Crystals that contain bismuth: computed volume per atom, minimum optical phonon frequency and maximum zone-centre phonon frequency without LO shift

This table lists the volume per atom, minimum optical phonon frequency and maximum zone-centre phonon frequency without LO shift of 16 crystals that contain bismuth. All values were calculated with SevenNet-0 in SevenNet.

```
crystal                volume per atom (Å³)  min. optical phonon at Γ (cm⁻¹)  max. phonon at Γ, no LO shift (cm⁻¹)
NaTl2Bi (Heusler)                     31.56                               37                                  73.5
Sn3Bi (I-42d)                         30.23                               19                                 102.9
Au3Bi2 (P-3m1)                        24.98                               34                                 106.5
CaLaBi (I4/mmm)                       33.62                               44                                 129.0
GeBiSbSe4 (I-4m2)                     28.03                             −104                                 132.4
Ge2Bi2Te5 (Cm)                        33.67                              −63                                 138.6
In3Ni8Bi (P-6m2)                      14.46                              −42                                 207.4
CaYbMg4Bi4 (C2/m)                     30.81                               27                                 219.4
AlInBiSb (R3m)                        35.24                               37                                 253.6
MnBiS2Cl (C2/m)                       22.86                               33                                 274.1
LiMgBi (half-Heusler)                 24.05                              103                                 313.3
KBiO3 (R-3c)                          15.50                              −60                                 553.2
La2AlBiO6 (C2/m)                      14.13                               62                                 596.9
ZrPbBi2O6 (Pmm2)                      18.10                             −214                                 678.5
TiPb2BiO6 (Fm-3m)                     14.51                             −177                                 706.9
K3Nb2BiO9 (P4mm)                      14.04                             −266                                 714.5
```

AlInBiSb has the largest volume per atom in the table, at 35.24 Å³. K3Nb2BiO9 has the smallest volume per atom, at 14.04 Å³. Compare the volume per atom with the maximum zone-centre phonon frequency without LO shift. On the whole, a larger volume per atom comes with a lower maximum zone-centre phonon frequency without LO shift. Compare AlInBiSb with Au3Bi2. The volume per atom is 35.24 Å³ for AlInBiSb and 24.98 Å³ for Au3Bi2. By the tendency, you would expect the opposite of what we find: the maximum zone-centre phonon frequency without LO shift of AlInBiSb is higher, 253.6 cm⁻¹ against 106.5 cm⁻¹. Compare Ge2Bi2Te5 with Sn3Bi as well. For Ge2Bi2Te5, the volume per atom is larger: 33.67 Å³ against 30.23 Å³. The maximum zone-centre phonon frequency without LO shift of Ge2Bi2Te5 is higher all the same, with 138.6 cm⁻¹ against 102.9 cm⁻¹. Among the crystals that contain oxygen, 5 in all, the mean volume per atom is 15.26 Å³. Among the others it is 28.14 Å³. Compare In3Ni8Bi with TiPb2BiO6. The volume per atom is almost equal (14.46 Å³ and 14.51 Å³). The maximum zone-centre phonon frequency without LO shift is not: 207.4 cm⁻¹ for In3Ni8Bi, 706.9 cm⁻¹ for TiPb2BiO6. A quick word on the phonon table. Negative entries are not real negative frequencies. They mark imaginary ones, and those show that this form of the structure is not stable. Keep in mind that these calculations do not show whether every crystal here can be made. Some of them exist only on paper.